# Calculated minimum direct gap and density of crystals that contain sulfur

The following values of minimum direct gap and density for 9 crystals that contain sulfur are calculated, not measured. The calculations used PBEsol+U as implemented in Quantum ESPRESSO 7.5. No calculation is needed for the mean atomic mass, which is determined by the formula.

```
crystal      structure  mean atomic mass (u)  minimum direct gap (eV)  density (g/cm³)
MgS        zinc blende                 28.18                     3.33            2.078
ZnS        zinc blende                 48.72                     2.24            4.155
Zn4Se3S          P-43m                 66.31                     1.51            5.063
CdS        zinc blende                 72.23                     0.97            4.831
ZnHgS2            P3m1                 82.52                     0.38            6.144
Zn2BeSeS2         P3m1                 47.14                     2.02            4.194
MgZnSeS           P3m1                 50.18                     1.67            3.709
Zn2SeS           P-4m2                 60.45                     1.64            4.822
Cd4Se3S          P-43m                 89.83                     0.55            5.455
```

- As a rule, though not always, a larger minimum direct gap comes with a lower density.
- ZnS and MgZnSeS run against this trend. The minimum direct gap of ZnS is larger (2.24 eV versus 1.67 eV), while its density is higher (4.155 g/cm³ versus 3.709 g/cm³).
- The density is highest for ZnHgS2, at 6.144 g/cm³, and lowest for MgS, at 2.078 g/cm³.